Substitution energy, change in volume per atom and distance to the site's neighbours for a set of point defects in crystals that contain zinc

I ran MACE-MPA-0+D3(BJ) calculations in MACE for 7 point defects in crystals that contain zinc. The table gives the resulting substitution energy, change in volume per atom and distance to the site's neighbours for each of them.

```
crystal     crystal structure                      defect  substitution energy (eV)  change in volume (%)  mean distance to neighbours (Å)
ZnGeO3                    R-3  Si-doped, cell of 40 atoms                     -2.80                  -1.2                             1.82
ZnAl2SiO6               P-3m1  Ga-doped, cell of 40 atoms                      0.87                   0.1                             2.03
ZnCdO2                   P3m1  Cu-doped, cell of 32 atoms                      2.38                  -0.3                             2.04
MgZn2O3                  P3m1  La-doped, cell of 36 atoms                      0.15                   4.2                             2.31
ZnIn2SnAs4              I-42m  Cd-doped, cell of 32 atoms                      0.25                   1.4                             2.64
Zn4TeSe3                P-43m  In-doped, cell of 32 atoms                      0.63                   1.2                             2.67
HgZnTe2                   R3m  In-doped, cell of 28 atoms                      0.53                   1.6                             2.86
```

The distance to the site's neighbours ranges from 1.82 Å for Si-doped ZnGeO3 up to 2.86 Å for In-doped HgZnTe2. As a rule, where the change in volume per atom is larger, the distance to the site's neighbours is larger too. There are exceptions, such as La-doped MgZn2O3 and In-doped Zn4TeSe3: La-doped MgZn2O3 has the larger change in volume per atom (4.2 % against 1.2 %), yet its distance to the site's neighbours is smaller (2.31 Å against 2.67 Å). A mean distance to the site's neighbours of 2.05 Å holds for the 4 crystals that contain oxygen, and one of 2.72 Å for all others.